### Calculated electron affinity, ionisation energy and minimum direct gap of films with (11-20) faces

I ran LDA calculations in GPAW for 8 films with (11-20) faces, and the table below gives the electron affinity, ionisation energy and minimum direct gap that came out of them. The crystal structures themselves had been relaxed beforehand with PBEsol.

```
crystal         crystal structure                    film  electron affinity (eV)  ionisation energy (eV)  minimum direct gap (eV)
MgZnSe2(11-20)               P3m1                   6.1 Å                   3.809                   6.204                    2.395
ZnS(11-20)               wurtzite                   9.5 Å                   3.848                   6.343                    2.496
GeSnTe2(11-20)               C2/m                   8.6 Å                   4.101                   4.542                    0.546
GeS(11-20)                    R3m                  11.3 Å                   4.202                   5.044                    0.896
CdZnS2(11-20)                 R3m                   5.9 Å                   4.229                   6.191                    1.962
AlGaAsN(11-20)                R3m                   7.0 Å                   4.285                   5.073                    0.811
GaAlAs2(11-20)                  –  8 Å, As at the surface                   4.383                   5.395                    1.425
In2PN(11-20)                  R3m                   7.6 Å                   4.699                   5.292                    0.734
```

The minimum direct gap ranges from 0.546 eV for GeSnTe2(11-20) up to 2.496 eV for ZnS(11-20). The minimum direct gap and the ionisation energy broadly go together here, so that a larger minimum direct gap usually comes with a higher ionisation energy. GeS(11-20) and In2PN(11-20) go against the trend. With a minimum direct gap of 0.896 eV, GeS(11-20) lies above In2PN(11-20) at 0.734 eV, while its ionisation energy is lower, at 5.044 eV against 5.292 eV. The mean minimum direct gap is 2.284 eV for the 3 crystals that contain zinc and 0.882 eV for all the others.